**Density and formation energy of crystals that contain niobium**

Calculated values, AM05 in VASP: density and formation energy for 12 crystals that contain niobium, one row per crystal. The mean atomic mass is not a result of the calculations. It follows from the formula.

```
crystal           density (g/cm³)  formation energy (eV/atom)  mean atomic mass (u)
NbAlRu2 (P4/mmm)             9.34                       −0.57                 80.51
TaNbRhRu5 (Pmm2)            12.90                       −0.22                110.26
TaNb2C3 (R32)                9.78                       −0.15                 67.13
TaNbW12 (Cmmm)              18.72                       −0.04                177.14
Nb6GaSn (Pm-3)               8.78                       −0.20                 93.23
NbW3 (Fm-3m)                16.74                       −0.07                161.11
Ta3NbWMo3 (Cmm2)            14.09                       −0.08                138.43
Nb3W5 (Im-3m)               15.36                       −0.06                149.74
NbMo3 (Cmmm)                10.04                       −0.06                 95.19
TiNb2N3 (P-3m1)              7.59                       −1.36                 45.95
Nb3B2 (P4/mbm)               7.97                       −0.69                 60.07
NbP (NiAs type)              6.68                       −1.05                 61.94
```

The formation energy runs from −1.36 eV/atom for TiNb2N3 up to −0.04 eV/atom for TaNbW12. On the whole the formation energy goes up with the density, with some exceptions.

I note TaNbRhRu5 as an exception. Against TaNb2C3, it has the higher density (12.90 g/cm³ against 9.78 g/cm³), while its formation energy is lower (−0.22 eV/atom against −0.15 eV/atom). Taking only the 4 crystals that contain tungsten, I get a mean formation energy of −0.06 eV/atom. The others give −0.54 eV/atom.